## Calculated Fermi velocity and lattice parameter a of crystals with the antifluorite structure

The table lists the Fermi velocity and lattice parameter a of 10 crystals with the antifluorite structure, calculated with LAK in VASP 6.6.1. The calculations do not provide the mean atomic mass. It is obtained from the formula of each crystal.

| crystal | mean atomic mass (u) | mean Fermi velocity (×10⁵ m/s) | a (Å) |
|---|---|---|---|
| Ga2Pd | 82 | 11.29 | 6.040 |
| Si2Sn | 58 | 12.78 | 6.537 |
| Al2Pd | 53 | 11.07 | 5.954 |
| Al2Pt | 83 | 10.41 | 5.922 |
| Ga2Pt | 112 | 11.23 | 6.003 |
| Al2Au | 84 | 11.33 | 6.038 |
| Ga2Au | 112 | 11.40 | 6.218 |
| In2Pt | 142 | 11.47 | 6.522 |
| V2Ni | 54 | 2.31 | 5.626 |
| Fe2Ni | 57 | 4.08 | 5.587 |

Crystals with a larger lattice parameter a tend to have a higher Fermi velocity as well. The tendency does not hold for Ga2Pd and Al2Au. Although Ga2Pd has a larger lattice parameter a, 6.040 Å compared with 6.038 Å, its Fermi velocity of 11.29 ×10⁵ m/s is lower than the 11.33 ×10⁵ m/s of Al2Au.